Each row gives the net spin moment per atom, work function and density of states near the Fermi level of one of 6 films that contain iron, as calculated with vdW-DF-cx in SIESTA 5.4.2. Relaxation of the structures was done first, with PBEsol.

```
crystal         crystal structure                     film  net moment per atom (μB)  work function (eV)  DOS within 0.2 eV of the Fermi level (states/eV per atom)
Nb5Mn3Fe2(010)                  –  11 Å, Fe at the surface                      0.36                4.03                                                       1.03
FeNiB(010)                   Ima2                    7.5 Å                      0.82                3.71                                                       0.80
FePt3(111)             Cu3Au type                    4.5 Å                      1.01                5.54                                                       1.20
FeNi(100)                  P4/nmm                    3.7 Å                      1.72                4.08                                                       1.28
Fe5CoNi2(010)                Cmm2                    9.6 Å                      1.96                4.69                                                       1.09
MnAlFe2(110)              Heusler                    7.9 Å                      0.88                4.67                                                       1.34
```

Net spin moment per atom and work function tend to rise together in this table. The tendency fails for FeNiB(010) and Nb5Mn3Fe2(010). Although FeNiB(010) has the larger net spin moment per atom (0.82 μB against 0.36 μB), its work function is smaller (3.71 eV against 4.03 eV). Of all entries, Fe5CoNi2(010) has the largest net spin moment per atom, at 1.96 μB, and Nb5Mn3Fe2(010) the smallest, at 0.36 μB. Averaged over the 3 crystals that contain nickel, the net spin moment per atom is 1.50 μB. For the remaining crystals it is 0.75 μB.